## Single layers compared by electron affinity, minimum direct gap and ionisation energy

Below are electron affinity, minimum direct gap and ionisation energy for 12 single layers. All numbers come from r2SCAN calculations run in GPAW 26.7.0. Relaxation of the structures was done separately, with rev-vdW-DF2, before the runs listed here.

\begin{tabular}{lrrr}
\hline
crystal & electron affinity (eV) & minimum direct gap (eV) & ionisation energy (eV) \\
\hline
GeSnS2 & 3.773 & 1.7 & 4.9 \\
SnSb2Te4 & 4.162 & 0.9 & 5.0 \\
InI & 2.476 & 2.6 & 5.1 \\
BAs & 4.134 & 1.0 & 5.1 \\
BP & 4.183 & 1.1 & 5.3 \\
WSe2 & 3.546 & 1.7 & 5.3 \\
WS2 & 3.892 & 2.0 & 5.9 \\
CoSBr & 5.773 & 0.3 & 6.0 \\
BN & 0.806 & 5.4 & 6.1 \\
GaSe & 3.640 & 2.6 & 6.1 \\
WO2 & 5.121 & 2.1 & 6.7 \\
PbBr2 & 4.065 & 3.6 & 7.3 \\
\hline
\end{tabular}

Of all entries, BN has the largest minimum direct gap (5.4 eV) and CoSBr the smallest (0.3 eV). In general, the minimum direct gap falls as the electron affinity rises, with a few departures. Not every pair fits. PbBr2 has 4.065 eV for the electron affinity and WSe2 has 3.546 eV, but the minimum direct gap of PbBr2 (3.6 eV) is larger than that of WSe2 (1.7 eV). Compare BAs and PbBr2. Their electron affinities almost match (4.134 eV, 4.065 eV), while their minimum direct gaps differ clearly (1.0 eV, 3.6 eV).